## Calculated formation energy and volume per atom of crystals with the Heusler structure

The values in the table below are the formation energy and volume per atom of 9 crystals with the Heusler structure, calculated with SCAN using VASP.

<table>
<tr><th>crystal</th><th>formation energy (eV/atom)</th><th>volume per atom (Å³)</th></tr>
<tr><td>NaLi2Sb</td><td>−0.651</td><td>19.668</td></tr>
<tr><td>Ag2AuSn</td><td>0.056</td><td>18.786</td></tr>
<tr><td>Mg2CdAg</td><td>−0.229</td><td>18.692</td></tr>
<tr><td>Mg2CdAu</td><td>−0.491</td><td>18.047</td></tr>
<tr><td>Mg2CdCu</td><td>−0.127</td><td>17.420</td></tr>
<tr><td>Li2CuSb</td><td>−0.290</td><td>15.357</td></tr>
<tr><td>Ni2AgSn</td><td>0.002</td><td>14.127</td></tr>
<tr><td>Ni2RuGe</td><td>0.101</td><td>11.966</td></tr>
<tr><td>Al2CoNi</td><td>−0.752</td><td>11.566</td></tr>
</table>

NaLi2Sb comes out with the largest volume per atom in the table (19.668 Å³), and Al2CoNi with the smallest volume per atom (11.566 Å³). In this set of crystals, knowing the volume per atom tells you little about the formation energy. Stepping down the group for the one element that changes does not move the volume per atom consistently either way, as the series Mg2CdCu 17.420 Å³, Mg2CdAg 18.692 Å³, Mg2CdAu 18.047 Å³ shows.